For 17 crystals that contain silicon, the minimum direct gaps given here come from revPBE calculations run in GPAW. The crystal structures were relaxed beforehand with PBE. The mean atomic mass needs no calculation of the crystal and is derived from the formula alone.

```
crystal,structure,mean atomic mass (u),minimum direct gap (eV)
RuSi,P2_13,65,0.3
Si14GeSn,P-42m,37,0.4
Si4GeSn,Imm2,51,0.4
Ti2Pt2SiGe,P-4m2,98,0.9
WSiGeO6,P2,42,1.0
SiGeSn2O8,Pmmm,39,1.2
Mg2SiSnN4,I-4,31,2.4
Zr3Si3N8,R3,34,2.5
SnSiO4,P2_1,35,2.9
SnSiO4,C2,35,3.0
Si2GeN4,P2_1/m,26,3.7
TiSiO4,C2,23,3.9
SiGeO4,C222_1,27,4.4
MgSiN2,Pna2_1,20,4.5
SiO2,rutile,20,4.8
Y2Si2O7,C2/m,31,5.1
SiO2,P3_221,20,6.2
```

Crystals with a higher mean atomic mass mostly have a smaller minimum direct gap, though not without exception. Y2Si2O7 and TiSiO4 go against this tendency: Y2Si2O7 has the higher mean atomic mass (31 u against 23 u), yet its minimum direct gap is larger (5.1 eV against 3.9 eV). Among these crystals, the largest minimum direct gap belongs to SiO2 (P3_221) and the smallest minimum direct gap to RuSi.